The effective hole mass, band gap and effective electron mass of crystals that contain carbon

The table below holds the effective hole mass, band gap and effective electron mass of 8 crystals that contain carbon, obtained from GFN1-xTB calculations performed in tblite. Prior relaxation of the structures used PBE.

```
crystal  structure  hole mass (mₑ)  band gap (eV)  electron mass (mₑ)
ZrSi4C5        R3m           1.292            1.1               4.141
TiSi4C5        R3m           1.375            0.5               1.728
Si5SnC6       P3m1           1.555            2.1               0.767
Si6PbC7        R3m           1.562            1.5               0.540
Si7PbC8       P3m1           1.560            1.3               0.529
Si6GeC7        R3m           0.916            2.2               0.524
Si7GeC8       P3m1           0.956            2.2               0.495
Si6SnC7      I-4m2           1.008            1.8               0.441
```

With 4.141 mₑ, ZrSi4C5 shows the largest effective electron mass. Si6SnC7 shows the smallest, with 0.441 mₑ. Crystals with a larger effective electron mass tend to have a smaller band gap. Si5SnC6 departs from this trend: its effective electron mass of 0.767 mₑ exceeds the 0.529 mₑ of Si7PbC8, yet its band gap of 2.1 eV is larger than the 1.3 eV of Si7PbC8. With similar effective electron masses of 0.529 mₑ and 0.524 mₑ, Si7PbC8 and Si6GeC7 still differ markedly in band gap: 1.3 eV against 2.2 eV.